## Computed values of mean nearest-neighbour distance, density and band gap for crystals that contain scandium

Calculations with rVV10 in Quantum ESPRESSO 7.5 give the mean nearest-neighbour distance, density and band gap listed below for 10 crystals that contain scandium. The mean atomic mass is given by the formula of each crystal and does not come from the calculations.

```json
[
  {"crystal": "ScCuS2 (I-42d)", "mean atomic mass (u)": 43.2, "mean nearest-neighbour distance (Å)": 2.38, "density (g/cm³)": 3.344, "band gap (eV)": 1.1},
  {"crystal": "Sc2CuAgS4 (I-4)", "mean atomic mass (u)": 48.7, "mean nearest-neighbour distance (Å)": 2.41, "density (g/cm³)": 3.532, "band gap (eV)": 1.3},
  {"crystal": "ScAgS2 (I-42d)", "mean atomic mass (u)": 54.2, "mean nearest-neighbour distance (Å)": 2.49, "density (g/cm³)": 3.665, "band gap (eV)": 1.7},
  {"crystal": "Sc2Ge2Se2S3 (P3m1)", "mean atomic mass (u)": 54.4, "mean nearest-neighbour distance (Å)": 2.68, "density (g/cm³)": 4.013, "band gap (eV)": 1.0},
  {"crystal": "Sc2Ge2Se3S2 (P-3m1)", "mean atomic mass (u)": 59.6, "mean nearest-neighbour distance (Å)": 2.71, "density (g/cm³)": 4.300, "band gap (eV)": 0.9},
  {"crystal": "ScAl2InN4 (P-42m)", "mean atomic mass (u)": 33.7, "mean nearest-neighbour distance (Å)": 1.99, "density (g/cm³)": 4.323, "band gap (eV)": 2.1},
  {"crystal": "ScPbPI2 (P-6m2)", "mean atomic mass (u)": 107.4, "mean nearest-neighbour distance (Å)": 2.98, "density (g/cm³)": 4.596, "band gap (eV)": 0.6},
  {"crystal": "ScInGe2Te5 (P3m1)", "mean atomic mass (u)": 104.8, "mean nearest-neighbour distance (Å)": 2.95, "density (g/cm³)": 5.742, "band gap (eV)": 0.0},
  {"crystal": "ScGeSnSbTe5 (P3m1)", "mean atomic mass (u)": 110.7, "mean nearest-neighbour distance (Å)": 3.01, "density (g/cm³)": 5.792, "band gap (eV)": 0.4},
  {"crystal": "ScRu (CsCl type)", "mean atomic mass (u)": 73.0, "mean nearest-neighbour distance (Å)": 2.79, "density (g/cm³)": 7.239, "band gap (eV)": 0.0}
]
```

Without exception, each crystal holds the same place in the order by mean atomic mass as in the order by mean nearest-neighbour distance. The mean nearest-neighbour distance is largest for ScGeSnSbTe5, at 3.01 Å, and smallest for ScAl2InN4, at 1.99 Å.